# Elemental crystals: elastic constant C13 and density

The table lists the elastic constant C13 and density of 10 elemental crystals. All values were calculated with PBEsol in Quantum ESPRESSO.

```
crystal  structure  C13 (GPa)  density (g/cm³)
Li            R-3m        6.2              0.6
Zr             hcp       72.5              6.7
Sr             hcp        4.4              2.8
La        P6_3/mmc        9.1              6.7
Mg            R-3m       20.7              1.8
In          I4/mmm       43.8              7.5
Te          P3_221       35.5              6.7
Y              hcp       23.9              4.7
Re             hcp      234.8             21.2
Ti          P6/mmm       58.4              4.8
```

In most cases, a higher density goes with a higher elastic constant C13. La and Y go against this trend. The density of La is higher (6.7 g/cm³ against 4.7 g/cm³). Yet its elastic constant C13 is lower: 9.1 GPa against 23.9 GPa. Likewise, In has a higher density than Zr (7.5 g/cm³ vs. 6.7 g/cm³) but a lower elastic constant C13 (43.8 GPa vs. 72.5 GPa). The density ranges from 0.6 g/cm³ for Li to 21.2 g/cm³ for Re.